What follows is a table of minimum direct gaps for 8 crystals that contain oxygen, computed with HSE06@PBE in GPAW. For the crystal structures, a relaxation with another method, PBEsol, was done first. The mean atomic mass is not a result of the calculations. It follows directly from the formula.

```
crystal     structure  mean atomic mass (u)  minimum direct gap (eV)
Li2H2SeO5        P2_1                    17                    6.251
SiO2             Cmce                    20                    7.198
HfSiO4           Fmmm                    45                    5.963
HfSiO4          I-4m2                    45                    5.839
BaNaHfNbO6      F-43m                    53                    4.357
TeO2         P4_32_12                    53                    4.175
SrTaNO2        Pmc2_1                    63                    2.434
Ta2AgBiO7      P4/mmm                    72                    3.623
```

The minimum direct gap and the mean atomic mass mostly move in opposite directions here, with a larger minimum direct gap usually meaning a lower mean atomic mass. An example that does not fit is SiO2, whose minimum direct gap of 7.198 eV is larger than the 6.251 eV of Li2H2SeO5, while its mean atomic mass, at 20 u, is higher than the 17 u of Li2H2SeO5. Averaged over the 3 crystals that contain silicon, the minimum direct gap is 6.333 eV. For the remaining crystals the mean is 4.168 eV. SiO2 has the largest minimum direct gap in the table, at 7.198 eV. The smallest minimum direct gap belongs to SrTaNO2, at 2.434 eV.